The following table covers 14 crystals that contain oxygen and gives their formation energy and volume per atom as calculated with SCAN in VASP 6.6.1.

| crystal | structure | formation energy (eV/atom) | volume per atom (Å³) |
|---|---|---|---|
| SrPb3O4 | Pm-3m | -1.527 | 17.506 |
| KNa3O2 | Pn-3m | -1.280 | 16.293 |
| Cu2PbO2 | C2/c | -0.834 | 14.880 |
| WMoPb2O8 | I-4 | -2.050 | 14.649 |
| Au6SbAsO8 | P23 | -0.226 | 14.471 |
| Ba2TiPbO6 | P4/mmm | -2.688 | 14.153 |
| BaSnO3 | cubic perovskite | -2.504 | 14.060 |
| Ca2TaBiO6 | C2/m | -2.756 | 13.880 |
| KYSn2O6 | Amm2 | -2.363 | 13.158 |
| BaSrTiNbO6 | F-43m | -3.306 | 13.028 |
| Sr2NiWO6 | Fm-3m | -2.685 | 12.198 |
| SnO2 | P4_2/nmc | -1.759 | 11.243 |
| Hf3Nb2O10 | I4/mmm | -3.277 | 10.522 |
| HfO2 | fluorite | -3.835 | 10.519 |

Crystals with a larger volume per atom mostly have a higher formation energy as well. The trend fails for Ba2TiPbO6 against SnO2: Ba2TiPbO6 leads in volume per atom (14.153 Å³ against 11.243 Å³), but its formation energy is lower (-2.688 eV/atom against -1.759 eV/atom).

The pair of SrPb3O4 and Au6SbAsO8 likewise runs against the trend. Although SrPb3O4 has a larger volume per atom (17.506 Å³, against 14.471 Å³), its formation energy is lower, at -1.527 eV/atom compared with -0.226 eV/atom for Au6SbAsO8. For the 4 crystals that contain lead, the volume per atom averages 15.297 Å³. The rest average 12.937 Å³. SrPb3O4 tops the table in volume per atom with 17.506 Å³. HfO2 sits at the bottom with 10.519 Å³.